# Volume per atom and maximum atomic spin moment of crystals of space group C2/c

This table holds 8 crystals of space group C2/c. The volume per atom and maximum atomic spin moment shown for each were calculated with PBE+U in VASP 6.6.1.

| crystal | volume per atom (Å³) | max. spin moment of an atom (μB) |
|---|---|---|
| K2ZnFe2O4 | 15.7 | 3.6 |
| LiMnHgF6 | 13.7 | 3.8 |
| MnCdAgF6 | 14.8 | 3.9 |
| Na2Mn3GaO8 | 11.6 | 3.9 |
| Fe4PbO7 | 15.5 | 4.2 |
| Na4Li2Mn3O6 | 12.7 | 4.5 |
| Nb2VMn2O8 | 12.2 | 4.6 |
| Mn2SO4F2 | 11.1 | 4.7 |

As a rule, where the volume per atom is larger, the maximum atomic spin moment is smaller. There are exceptions, such as Fe4PbO7 and LiMnHgF6: Fe4PbO7 has the larger volume per atom (15.5 Å³ against 13.7 Å³), yet its maximum atomic spin moment is larger (4.2 μB against 3.8 μB). Of all entries, Mn2SO4F2 has the largest maximum atomic spin moment, at 4.7 μB, and K2ZnFe2O4 the smallest, at 3.6 μB.